**A table of ionisation energy, surface energy and mean nearest-neighbour distance for films that contain arsenic**

Here we look at 13 films that contain arsenic. For each one, the table gives the ionisation energy, surface energy and mean nearest-neighbour distance as calculated with PBEsol using the unnamed plane-wave code.

```
crystal	crystal structure	film	ionisation energy (eV)	surface energy (J/m²)	mean nearest-neighbour distance (Å)
In2BAs3(100)	Imm2	7.8 Å	4.799	0.43	2.2468
Al3InBAs5(11-20)	R3m	5.9 Å	4.689	0.54	2.3222
Ga2InAsP2(010)	Imm2	12.0 Å	5.028	0.84	2.3977
GaAlAs2(11-20)	P3m1	8.0 Å	5.370	0.67	2.4233
AlAs(110)	zinc blende	18.1 Å	5.354	0.82	2.4449
Ga2InAs3(100)	Imm2	8.2 Å	4.946	0.61	2.4681
In3SbAsP(100)	Imm2	4.4 Å	4.784	0.44	2.5751
In5As4P(100)	I-4	9.6 Å	4.951	0.76	2.6038
Sr2ZnAsP(110)	Cmc2_1	12.2 Å	2.731	0.95	2.6132
SrZnCdAs2(11-20)	P3m1	6.5 Å	3.943	0.66	2.6265
LaAs2(001)	P2_1/c	20.3 Å	3.537	1.03	2.6625
CsCd4As3(11-20)	R-3m	4.5 Å	3.889	0.37	2.7200
Cs4CdAsP(11-20)	R3m	12.4 Å	2.321	0.21	3.0242
```

Among these crystals, GaAlAs2(11-20) has the highest ionisation energy (5.370 eV). The lowest value, 2.321 eV, is found for Cs4CdAsP(11-20). Next, compare mean nearest-neighbour distance and ionisation energy. In this table, a larger mean nearest-neighbour distance usually goes along with a lower ionisation energy. Exceptions do occur, such as AlAs(110) compared with In2BAs3(100). With 2.4449 Å against 2.2468 Å, AlAs(110) has the larger mean nearest-neighbour distance, but its ionisation energy (5.354 eV) is higher than that of In2BAs3(100) (4.799 eV).